Below are 15 crystals that contain aluminium. Their mean nearest-neighbour distance and density were calculated with LDA. The program was VASP.

| crystal | mean nearest-neighbour distance (Å) | density (g/cm³) |
|---|---|---|
| Cs4VAlP4 (I222) | 2.71 | 3.9 |
| YAl3N4 (Pm-3m) | 2.16 | 4.6 |
| Ca2TaAlO6 (I4/m) | 1.99 | 5.9 |
| Al4Sb2AsP (Ama2) | 2.45 | 3.8 |
| SrAl2SnO6 (R32) | 1.94 | 5.9 |
| AlGaIn2P4 (P-4m2) | 2.40 | 4.2 |
| TiAl (WC type) | 2.81 | 3.9 |
| LuSc2AlO6 (R3) | 1.96 | 6.0 |
| ScAlN2 (P-6m2) | 2.02 | 3.6 |
| La2AlFeO6 (Fm-3m) | 2.02 | 7.2 |
| Al2S3 (R-3c) | 2.36 | 3.0 |
| AlGa2InAs4 (Cm) | 2.45 | 5.1 |
| AlBP2 (P-6m2) | 2.09 | 2.1 |
| AlGaSb4P3N3 (P3m1) | 2.22 | 4.8 |
| Al3Cd5 (F222) | 2.85 | 7.0 |

The highest density in the table belongs to La2AlFeO6, at 7.2 g/cm³. The lowest belongs to AlBP2, at 2.1 g/cm³. There is no clear link between the mean nearest-neighbour distance and the density in this set. The mean nearest-neighbour distance of Ca2TaAlO6 is 1.99 Å, close to the 2.02 Å of ScAlN2. Yet the density of Ca2TaAlO6 is 5.9 g/cm³, while that of ScAlN2 is 3.6 g/cm³. Averaged over the 4 crystals that contain oxygen, the density is 6.2 g/cm³. Averaged over the others, it is 4.2 g/cm³. Measured volumes are usually slightly larger than those from LDA. This makes the calculated densities slightly too high.